Minimum optical phonon frequency, maximum zone-centre phonon frequency without LO shift, density and minimum direct gap across a set of crystals that contain zirconium

The table below lists the minimum optical phonon frequency, maximum zone-centre phonon frequency without LO shift, density and minimum direct gap of 8 crystals that contain zirconium, all calculated with AM05 in SIESTA.

```
crystal                    min. optical phonon at Γ (cm⁻¹)  max. phonon at Γ, no LO shift (cm⁻¹)  density (g/cm³)  minimum direct gap (eV)
ZrPtGe (half-Heusler)                                  183                                   218           10.305                      1.9
ZrGeO4 (Cmmm)                                          111                                   767            5.571                      1.1
BaZrO3 (cubic perovskite)                              100                                   503            6.242                      3.3
SrZrN2 (R-3m)                                           91                                   584            5.981                      0.7
ZrHfTiSiS8 (I-4)                                        58                                   493            4.448                      0.5
KCaZrTaO6 (F-43m)                                     −177                                   905            5.609                      2.6
KCaZrNbO6 (F-43m)                                     −182                                   890            4.498                      2.2
KCaZrBiO6 (F-43m)                                     −201                                   800            5.503                      1.1
```

The density is highest for ZrPtGe, at 10.305 g/cm³, and lowest for ZrHfTiSiS8, at 4.448 g/cm³. Compare the minimum optical phonon frequency with the density: where one is higher, the other is usually higher too. Compare ZrGeO4 with SrZrN2. Although ZrGeO4 has the higher minimum optical phonon frequency of the two (111 cm⁻¹ against 91 cm⁻¹), its density of 5.571 g/cm³ is lower than the 5.981 g/cm³ of SrZrN2. A frequency printed with a minus sign in this table is not a real negative frequency. It marks an imaginary one, and that is the sign that the structure is unstable in this form.